# Table of transverse speed of sound, volume per atom and longitudinal speed of sound: crystals of space group Pm-3m that contain nitrogen

The table below lists the transverse speed of sound, volume per atom and longitudinal speed of sound of 10 crystals of space group Pm-3m that contain nitrogen, all calculated with PET-OMat-S in UPET 0.3.1.

```
crystal  transverse speed of sound (km/s)  volume per atom (Å³)  longitudinal speed of sound (km/s)
Fe3PdN                              2.182                11.608                                5.16
MgIr3N                              2.311                13.822                                4.77
Ti3CdN                              3.364                14.690                                6.27
Co4N                                3.511                10.287                                6.54
Cr3CuN                              3.520                10.820                                6.59
Mn4N                                4.061                10.522                                6.94
HoY3N4                              4.187                14.678                                6.78
TiCr3N4                             4.417                 8.990                                8.25
V4CN3                               5.082                 8.838                                9.19
Ti4CN3                              5.774                 9.748                                9.75
```

There is a general tendency in the table for a higher longitudinal speed of sound to go with a smaller volume per atom, although it does not hold for every pair. Compare Ti3CdN and MgIr3N. Although Ti3CdN has the higher longitudinal speed of sound (6.27 km/s, with 4.77 km/s for MgIr3N), its volume per atom is larger, at 14.690 Å³ against 13.822 Å³. The volume per atom is largest for Ti3CdN (14.690 Å³) and smallest for V4CN3 (8.838 Å³).